For 9 crystals that contain zinc, the densities of states near the Fermi level have been calculated with PBEsol, using Elk. The results are collected in the table below. The geometries were not relaxed in the present calculations. They had been relaxed earlier with PBE. The column for mean atomic mass requires no calculation, since it is determined by the formula.

\begin{tabular}{lrr}
\hline
crystal & DOS within 0.2 eV of the Fermi level (states/eV per atom) & mean atomic mass (u) \\
\hline
ZnSnSbP (Pmm2) & 0.09 & 84 \\
ZnBe4Ag (F-43m) & 0.15 & 35 \\
ZnBe4Cu (F-43m) & 0.15 & 27 \\
ZnAu (CsCl type) & 0.25 & 131 \\
ZnAu (NiAs type) & 0.26 & 131 \\
Zn3Au (R-3m) & 0.28 & 98 \\
Li2ZnAl (Heusler) & 0.28 & 27 \\
Zn3In2 (R-3m) & 0.31 & 85 \\
Li2Zn2AgAu (P-6m2) & 0.33 & 75 \\
\hline
\end{tabular}

The data do not show any evident connection between the density of states near the Fermi level and the mean atomic mass.